## Calculated maximum atomic spin moment and gap between filled and empty levels for point defects in crystals that contain aluminium

None of the numbers in this table were measured. They are the maximum atomic spin moment and gap between filled and empty levels of 11 point defects in crystals that contain aluminium, computed with PBE in VASP.

| crystal | crystal structure | defect | max. spin moment of an atom (μB) | gap between filled and empty levels (eV) |
|---|---|---|---|---|
| Al3GaO6 | R-3 | Cd-doped, cell of 40 atoms | 0.1 | 0.000 |
| ScAlN2 | P3m1 | Sc interstitial, cell of 37 atoms | 0.2 | 0.150 |
| AlGaIn2N4 | Pm | C-doped, cell of 32 atoms | 0.2 | 0.000 |
| Al2O3 | R3m | Cd-doped, cell of 35 atoms | 0.2 | 0.000 |
| AlBN2 | R3m | N vacancy (next to 1 B), cell of 27 atoms | 0.2 | 0.127 |
| TaNbAl2N4O2 | P1 | 12.5% C | 0.3 | 0.954 |
| AlGaIn2O6 | R3 | Al vacancy, cell of 39 atoms | 0.3 | 0.000 |
| AlN | wurtzite | N interstitial, cell of 37 atoms | 0.4 | 0.258 |
| Al2GaBN4 | Aem2 | Ga vacancy, cell of 31 atoms | 0.5 | 0.280 |
| AlGaO3 | R32 | 16.7% N | 0.5 | 0.370 |
| AlInO3 | R32 | F interstitial, cell of 41 atoms | 0.6 | 1.247 |

As a rule of thumb, the maximum atomic spin moment follows the gap between filled and empty levels here. A crystal whose gap between filled and empty levels is larger mostly has a maximum atomic spin moment that is larger. One exception is the Sc interstitial in ScAlN2. Its gap between filled and empty levels of 0.150 eV is larger than the 0.000 eV of the Al vacancy in AlGaIn2O6, but its maximum atomic spin moment, at 0.2 μB, is smaller than that of the Al vacancy in AlGaIn2O6, at 0.3 μB. Another case of this kind involves TaNbAl2N4O2 with 12.5% C and the Ga vacancy in Al2GaBN4. With a larger gap between filled and empty levels of 0.954 eV against 0.280 eV for the Ga vacancy in Al2GaBN4, TaNbAl2N4O2 with 12.5% C might be expected to follow the tendency, yet its maximum atomic spin moment of 0.3 μB is smaller than the 0.5 μB found for the Ga vacancy in Al2GaBN4.